# Films with (10-10) faces: work function and density of states near the Fermi level

The 11 films with (10-10) faces in the table come with their work function and density of states near the Fermi level. These are PBEsol results from VASP 6.6.1.

| crystal | crystal structure | film | work function (eV) | DOS within 0.2 eV of the Fermi level (states/eV per atom) |
|---|---|---|---|---|
| Zn3Pb2(10-10) | – | 11 Å, Pb at the surface | 3.725 | 0.33 |
| YInBiTe3(10-10) | – | 8 Å, Y at the surface | 4.929 | 0.33 |
| ZrN(10-10) | – | 11 Å, N at the surface | 4.031 | 0.41 |
| LuAl3(10-10) | P6_3/mmc | 10.5 Å | 3.573 | 0.43 |
| Be2Fe(10-10) | P6_3/mmc | 7.2 Å | 4.845 | 0.48 |
| In3Ni2(10-10) | P-3m1 | 7.5 Å | 4.385 | 0.49 |
| Zr2TiN3(10-10) | P-3m1 | 8.2 Å | 3.666 | 0.56 |
| Al3CoNi2(10-10) | P-3m1 | 10.5 Å | 4.473 | 0.65 |
| CoTe(10-10) | NiAs type | 10.0 Å | 4.622 | 0.89 |
| Ru(10-10) | – | 12 Å, Ru at the surface | 4.932 | 1.15 |
| ZrTi2(10-10) | P6/mmm | 16.1 Å | 3.598 | 1.36 |

Sorting by density of states near the Fermi level does not bring any clear order into the work function.